## Calculated transverse speed of sound, heat capacity at 300 K and linear thermal expansion coefficient at 300 K of crystals of space group P4/mmm

The calculations cover 10 crystals of space group P4/mmm. They were run with PET-OMAD-S in UPET 0.3.1. The table collects the resulting transverse speed of sound, heat capacity at 300 K and linear thermal expansion coefficient at 300 K.

| crystal | transverse speed of sound (km/s) | isobaric heat capacity at 300 K (J/(K·mol of atoms)) | linear thermal expansion at 300 K (×10⁻⁶/K) |
|---|---|---|---|
| Mg2SeS | 3.6 | 23.86 | 18.11 |
| Sc2AsP | 3.6 | 23.01 | 10.17 |
| Ca2SeS | 3.3 | 23.99 | 15.47 |
| ScTiRu2 | 3.0 | 23.36 | 8.55 |
| Al3Ag | 2.7 | 24.13 | 19.97 |
| Sr2SeS | 2.6 | 24.42 | 13.42 |
| ScAlIn2 | 2.4 | 24.43 | 17.04 |
| La2PTe | 1.8 | 25.28 | 18.30 |
| K2PdBr4 | 1.4 | 25.75 | 48.86 |
| Ta3Nb | 1.2 | 24.56 | 7.99 |

Look at the heat capacity at 300 K and the transverse speed of sound side by side. Where the heat capacity at 300 K is higher, the transverse speed of sound is mostly lower. An exception appears with Mg2SeS and ScTiRu2. Of the two, Mg2SeS has the higher heat capacity at 300 K: 23.86 J/(K·mol of atoms) versus 23.36 J/(K·mol of atoms). Its transverse speed of sound, however, is higher: 3.6 km/s versus 3.0 km/s. Among the crystals that contain selenium, 3 in all, the mean transverse speed of sound is 3.2 km/s. Among the remaining ones it is 2.3 km/s.